## Computed density and volume per atom across crystals of space group Immm that contain selenium

This table covers 8 crystals of space group Immm that contain selenium. Their density and volume per atom come from PBEsol calculations run in VASP.

| crystal | density (g/cm³) | volume per atom (Å³) |
|---|---|---|
| Zn3Te2Se | 6.9 | 21.26 |
| Mg2ZnTeSe2 | 5.2 | 21.33 |
| MgCd2Se3 | 6.2 | 21.76 |
| Ge3TeSe2 | 6.1 | 22.92 |
| LaY2Se3 | 6.3 | 24.45 |
| ZnPb2TeSe2 | 8.1 | 26.26 |
| HgPb2Se3 | 8.9 | 26.56 |
| Pb3Se2S | 8.2 | 27.50 |

- The volume per atom ranges from 21.26 Å³ for Zn3Te2Se to 27.50 Å³ for Pb3Se2S.
- The density and the volume per atom mostly rise together across the table.
- Compare Zn3Te2Se with Ge3TeSe2: the density is 6.9 g/cm³ against 6.1 g/cm³, while the volume per atom is 21.26 Å³ against 22.92 Å³, so Zn3Te2Se has the smaller volume per atom despite the higher density.
- Mean atomic mass in u, divided by volume per atom in Å³ and multiplied by 1.6605, gives the density in g/cm³.
- Averaged over the 3 crystals that contain lead, the volume per atom is 26.77 Å³, against 22.34 Å³ for the rest.